Calculated band gaps of crystals that contain oxygen

For 17 crystals that contain oxygen we calculated the band gaps with rSCAN, using VASP. The results are collected in the table below. All calculations were carried out on structures relaxed beforehand with PBE. The mean atomic mass is not a calculated quantity but follows directly from the chemical formula.

| crystal | mean atomic mass (u) | band gap (eV) |
|---|---|---|
| ZrSiO4 (F-43m) | 30.6 | 5.415 |
| Si2GeO6 (C2) | 25.0 | 5.219 |
| ZrHfO4 (P-4m2) | 55.6 | 4.771 |
| Na2CO3 (C2/m) | 17.7 | 4.482 |
| TiO2 (P3_121) | 26.6 | 3.773 |
| ZrHf2SnO8 (Cmmm) | 57.9 | 3.211 |
| Ba2TiSnO6 (P4mm) | 53.7 | 2.752 |
| ZrHfTi2O8 (Pmmm) | 41.1 | 2.181 |
| Ca2TiSnO6 (P4/mmm) | 34.3 | 2.153 |
| Rb6Br4O (R-3c) | 77.1 | 1.839 |
| Li4CS6O (P31m) | 20.7 | 0.000 |
| ZrNbSi2O8 (P1) | 30.7 | 0.000 |
| Ba2TiRuO6 (P4/mmm) | 52.0 | 0.000 |
| Sc2TiAlO6 (P4/mmm) | 26.1 | 0.000 |
| Sr2NbRuO6 (I4/m) | 46.5 | 0.000 |
| Cu2ReMoO6 (R-3) | 50.5 | 0.000 |
| V3WO8 (Pmmm) | 38.7 | 0.000 |

The band gap gives no useful indication of the mean atomic mass for the crystals listed here.